Maximum shift of a host atom, gap between filled and empty levels and defect formation energy of point defects in crystals that contain gallium

Below are the maximum shift of a host atom, gap between filled and empty levels and defect formation energy of 6 point defects in crystals that contain gallium, all calculated in Quantum ESPRESSO 7.5 at the LDA level.

| crystal | crystal structure | defect | max. shift of a host atom (Å) | gap between filled and empty levels (eV) | defect formation energy (eV) |
|---|---|---|---|---|---|
| GaIn3N4 | P6_3mc | O interstitial, cell of 33 atoms | 0.6 | 0.18 | 0.7 |
| GaIn2N3 | P3m1 | H interstitial, cell of 37 atoms | 0.5 | 0.00 | 0.7 |
| Ga3InGeO8 | Cm | O interstitial, cell of 27 atoms | 1.0 | 1.46 | 1.1 |
| Ga2AsP | P-4m2 | Cu interstitial, cell of 33 atoms | 0.1 | 0.00 | 2.1 |
| Ga4P3N | Amm2 | N vacancy, cell of 31 atoms | 0.4 | 0.00 | 2.3 |
| Al2GaInN4 | P-42m | N interstitial, cell of 33 atoms | 0.7 | 0.43 | 3.6 |

Broadly, gap between filled and empty levels and maximum shift of a host atom rise together, so a larger gap between filled and empty levels usually means a larger maximum shift of a host atom.

Defect energies are for neutral defects, with atoms exchanged with the pure elements.